The table below lists the density of states near the Fermi level and work function of 7 films that contain copper, calculated with r2SCAN in VASP. The starting point for these calculations was a set of structures already relaxed with PBEsol.

\begin{tabular}{lrrrr}
\hline
crystal & crystal structure & film & DOS within 0.2 eV of the Fermi level (states/eV per atom) & work function (eV) \\
\hline
CsCoCuS2(100) & I-4m2 & 7.7 Å & 0.30 & 3.740 \\
Al2Cu3(001) & C2/m & 10.3 Å & 0.30 & 4.447 \\
CuAgSn(100) & I4/mmm & 8.2 Å & 0.34 & 4.393 \\
LaCuO3(11-20) & R-3c & 8.2 Å & 0.35 & 6.267 \\
TlCu2S2(101) & I4/mmm & 7.1 Å & 0.43 & 5.424 \\
NiCu2Sn(010) & P2\_1/m & 8.6 Å & 0.43 & 4.663 \\
CuSe2(010) & Pnnm & 15.3 Å & 0.51 & 5.170 \\
\hline
\end{tabular}

In most cases, a crystal with a larger work function also has a higher density of states near the Fermi level, though this should be read as a tendency rather than a strict rule. LaCuO3(11-20) is one case that doesn't fit. Its work function of 6.267 eV is larger than the 5.170 eV of CuSe2(010). Its density of states near the Fermi level of 0.35 states/eV per atom is lower than the 0.51 states/eV per atom of CuSe2(010).